**Calculated minimum direct gaps of crystals of space group I-42m**

The entries of the following table give the minimum direct gaps of 17 crystals of space group I-42m, as computed with PBEsol in GPAW 26.7.0. Before these calculations, the structures were relaxed with a different method, r2SCAN. The mean atomic mass given in the table is not a calculated result but follows directly from the chemical formula.

| crystal | mean atomic mass (u) | minimum direct gap (eV) |
|---|---|---|
| TiCdCu2Se4 | 75.41 | 0.58 |
| ZnCd3S4 | 66.36 | 1.15 |
| Ag3AsS4 | 65.85 | 0.38 |
| MgCd3S4 | 61.22 | 1.49 |
| Cu2HgSiS4 | 60.50 | 0.37 |
| BeCd3S4 | 59.31 | 1.57 |
| Zn2InCuS4 | 54.67 | 0.73 |
| Zr2InAgO6 | 50.11 | 1.13 |
| NaCu2SbS4 | 50.01 | 0.26 |
| BeAl2SiAs4 | 48.84 | 1.10 |
| Ti2InAgO6 | 41.44 | 1.44 |
| YTi2AgO6 | 38.85 | 1.44 |
| ScTi2AgO6 | 34.46 | 1.73 |
| Na3AsS4 | 34.02 | 2.27 |
| ZrTi2GeO8 | 32.30 | 2.62 |
| BeAl2SiN4 | 18.39 | 3.30 |
| MgBe3O4 | 14.42 | 5.70 |

Among all entries, the largest minimum direct gap is found for MgBe3O4 and the smallest minimum direct gap for NaCu2SbS4, with values of 5.70 eV and 0.26 eV respectively. Sorting the crystals by minimum direct gap reveals a general tendency for the mean atomic mass to be lower where the minimum direct gap is larger. Comparing ZnCd3S4 with NaCu2SbS4 shows a departure from the tendency: ZnCd3S4 has the larger minimum direct gap (1.15 eV versus 0.26 eV) but the higher mean atomic mass (66.36 u versus 50.01 u). Averaged over the 4 crystals that contain beryllium, the minimum direct gap is 2.92 eV, compared with 1.20 eV for the others.